Maximum shift of a host atom and outward shift of the neighbours of point defects in crystals that contain tellurium

What this table holds is the maximum shift of a host atom and outward shift of the neighbours of 10 point defects in crystals that contain tellurium. None of it is measured: every value comes from PBEsol calculations run in the unnamed plane-wave code.

```
crystal      crystal structure                                                       defect  max. shift of a host atom (Å)  mean outward shift of neighbours (Å)
MgCdTe2                   P3m1         Te vacancy (next to 3 Cd and 1 Mg), cell of 35 atoms                           1.42                                 −0.17
Sn3PbTe4                 Pm-3m  Sn-on-Te antisite (next to 2 Pb and 4 Sn), cell of 32 atoms                           0.09                                 −0.08
Ge2BiSb3Te8                 P1                   Te vacancy (site 1 of 8), cell of 27 atoms                           0.60                                 −0.05
CdPb3Te4                  R-3m           Pb-on-Te antisite (next to 6 Pb), cell of 32 atoms                           0.05                                 −0.04
HfTiTe4                      –                          Ti vacancy, sheet, cell of 35 atoms                           0.31                                 −0.02
FeTe2                     Pnnm                                 Fe vacancy, cell of 23 atoms                           0.05                                  0.02
In4Te3                    R-3m         In vacancy (next to 3 In and 3 Te), cell of 27 atoms                           0.21                                  0.04
MgZnHgTe3                 P3m1                          Mg-on-Zn antisite, cell of 24 atoms                           0.11                                  0.11
BeTeO4                     I-4                                  O vacancy, cell of 29 atoms                           0.51                                  0.14
AlCd2AgTe4                Pmm2                          Te-on-Cd antisite, cell of 32 atoms                           0.49                                  0.19
```

Sorting by outward shift of the neighbours leaves the maximum shifts of a host atom scattered, so for this set there is no clear link between them.